## Calculated volumes per atom for crystals that contain bromine

For 18 crystals that contain bromine, the volumes per atom were calculated with PET-OMat-S using UPET, and the results are collected in the table below. The column for mean atomic mass follows from each formula alone and is independent of the calculations.

```
crystal              volume per atom (Å³)  mean atomic mass (u)
YBe2BrN2 (P-6m2)                    12.48                  35.8
K3BrCl2 (P-6m2)                     34.33                  44.7
MgVPBr (P4/mmm)                     19.21                  46.5
Sc2PBr2Cl (Pmmm)                    24.89                  52.7
Li2CuBr3 (P-3m1)                    20.40                  52.9
Cs2Li2BrCl3 (P-4m2)                 30.96                  58.2
GaAgBrN (R3m)                       17.80                  67.9
YBiSbBrO4 (I4/mmm)                  17.26                  70.4
KAgBr2 (P-3m1)                      30.49                  76.7
Ag2As2PBr (Pmn2_1)                  25.86                  79.4
CsKPdBr4 (Pmmm)                     40.59                  85.4
Rb2SnBr6 (Fm-3m)                    37.28                  85.5
Y2HgP2Br2 (R3m)                     30.35                  85.7
Rb2CdSnBr6 (P4/mmm)                 37.74                  88.1
Rb2SrPbBr6 (P2_1/c)                 40.02                  94.5
Cs3Sb2Br9 (P-3m1)                   41.07                  97.2
MnTl2CoBr6 (P-3m1)                  30.71                 100.2
CsTlBr3 (Fm-3m)                     41.62                 115.4
```

The mean atomic mass and the volume per atom broadly rise together: entries whose mean atomic mass is higher mostly have a volume per atom that is larger too. One departure from the trend involves YBiSbBrO4 and K3BrCl2. The mean atomic mass is 70.4 u for YBiSbBrO4 and 44.7 u for K3BrCl2, whereas the volume per atom is 17.26 Å³ and 34.33 Å³ respectively, so the volume per atom of YBiSbBrO4 is smaller despite its higher mean atomic mass.

The comparison of MnTl2CoBr6 with CsKPdBr4 gives a further counter-example. The mean atomic mass of MnTl2CoBr6 is higher (100.2 u versus 85.4 u), yet its volume per atom is smaller, at 30.71 Å³ as opposed to 40.59 Å³. The largest volume per atom in the table belongs to CsTlBr3 (41.62 Å³). The smallest volume per atom belongs to YBe2BrN2 (12.48 Å³). Splitting the table, the 4 entries that contain caesium average 38.56 Å³ in volume per atom, compared with 27.06 Å³ for the others. Calculations of this kind do not show whether all of these crystals can be made, and some exist only on paper.